Computed density, band gap and volume per atom for crystals of space group Pmc2_1 that contain germanium

We calculated the density, band gap and volume per atom of 8 crystals of space group Pmc2_1 that contain germanium with LDA, using VASP, and list them in the following table.

| crystal | density (g/cm³) | band gap (eV) | volume per atom (Å³) |
|---|---|---|---|
| Cs2GePbI6 | 5.52 | 2.008 | 39.32 |
| CsGe3P3 | 4.05 | 0.637 | 26.00 |
| KGe3P3 | 3.46 | 0.929 | 23.97 |
| NaGe3P3 | 3.70 | 0.911 | 21.40 |
| NiPdGe2 | 9.07 | 0.000 | 14.20 |
| NiIrSiGe | 10.84 | 0.000 | 13.47 |
| SiGeSn2N4 | 6.35 | 0.564 | 12.88 |
| CoNiSiGe | 7.55 | 0.000 | 12.00 |

Across the table, a larger band gap generally occurs with a lower density. Exceptions exist. One is Cs2GePbI6, whose band gap of 2.008 eV is larger than the 0.911 eV of NaGe3P3, while its density of 5.52 g/cm³ is higher than the 3.70 g/cm³ of NaGe3P3. The density is highest for NiIrSiGe, at 10.84 g/cm³, and lowest for KGe3P3, at 3.46 g/cm³. Grouping the crystals by whether they contain nickel gives a mean density of 9.15 g/cm³ for the 3 that do and 4.62 g/cm³ for the others.

LDA tends to give band gaps below the measured values.